The density and Poisson's ratio of 16 crystals of three elements are given in the table below. None of these values is measured: each was calculated with SevenNet-0 in SevenNet 0.13.0.

| crystal | structure | density (g/cm³) | Poisson's ratio |
|---|---|---|---|
| Al3InO6 | C2/m | 4.4 | 0.2730 |
| Ca4Te3Se | Pm-3m | 4.1 | 0.2828 |
| Mg3ZnS4 | Pm-3m | 3.1 | 0.2850 |
| Sc3AlO6 | R3 | 3.9 | 0.2980 |
| K2PtC2 | P-3m1 | 4.0 | 0.3055 |
| Si5Ge3Sn2 | Cm | 4.1 | 0.3378 |
| YNiSb | half-Heusler | 6.9 | 0.3426 |
| NbSiC2 | P6_3mc | 4.9 | 0.3449 |
| La2BC3 | Amm2 | 5.1 | 0.3568 |
| CaNbO3 | cubic perovskite | 4.5 | 0.3571 |
| W3Mo2Si10 | C2/m | 8.3 | 0.3725 |
| TaNbCo4 | Pmma | 11.1 | 0.3769 |
| Fe2CoPt | I4/mmm | 12.2 | 0.4068 |
| CoPdGe | P4/nmm | 9.6 | 0.4093 |
| Zr6Ga2Ag | P-62m | 6.9 | 0.4467 |
| AgHF2 | R-3m | 4.2 | 0.4530 |

- Broadly speaking, the Poisson's ratio and the density rise together, though there are some exceptions.
- AgHF2 goes against this. Its Poisson's ratio is higher than that of YNiSb (0.4530 against 0.3426), yet its density is lower (4.2 g/cm³ against 6.9 g/cm³).
- Looking at the Poisson's ratio, the two ends of the range are AgHF2 at 0.4530 and Al3InO6 at 0.2730.